The table lists the maximum shift of a host atom and outward shift of the neighbours of 9 point defects in crystals that contain germanium, calculated with MACE-MPA-0 in MACE.

| crystal | crystal structure | defect | max. shift of a host atom (Å) | mean outward shift of neighbours (Å) |
|---|---|---|---|---|
| Si5GeN8 | Pm | Si vacancy (site 3 of 5), cell of 27 atoms | 0.8 | 0.4 |
| Ti2VGeO8 | Cmm2 | O vacancy (site 3 of 4), cell of 23 atoms | 0.4 | 0.2 |
| Si5Ge3Sn6 | Cm | Sn-on-Si antisite (next to 2 Si and 2 Sn), cell of 28 atoms | 0.2 | 0.2 |
| SiGeO4 | Cmmm | Ge-on-Si antisite, cell of 24 atoms | 0.1 | 0.1 |
| La2SiGe | Amm2 | La vacancy (7-fold site), cell of 31 atoms | 0.1 | 0.0 |
| SiGe | R-3m | Si-on-Ge antisite, cell of 52 atoms | 0.0 | 0.0 |
| Al2Ga2GeO8 | C2/m | O vacancy (next to 1 Ga and 2 Ge), cell of 25 atoms | 0.4 | -0.1 |
| Li2AuGe | F-43m | Li vacancy (next to 4 Au and 4 Li), cell of 31 atoms | 0.5 | -0.3 |
| Si3Ge7 | R3m | Ge vacancy (site 2 of 7), cell of 29 atoms | 0.4 | -0.3 |

The Si-on-Ge antisite in SiGe marks the lower end of the maximum shift of a host atom values with 0.0 Å, and the Si vacancy in Si5GeN8 the upper end with 0.8 Å. Across these crystals, knowing the outward shift of the neighbours tells little about the maximum shift of a host atom.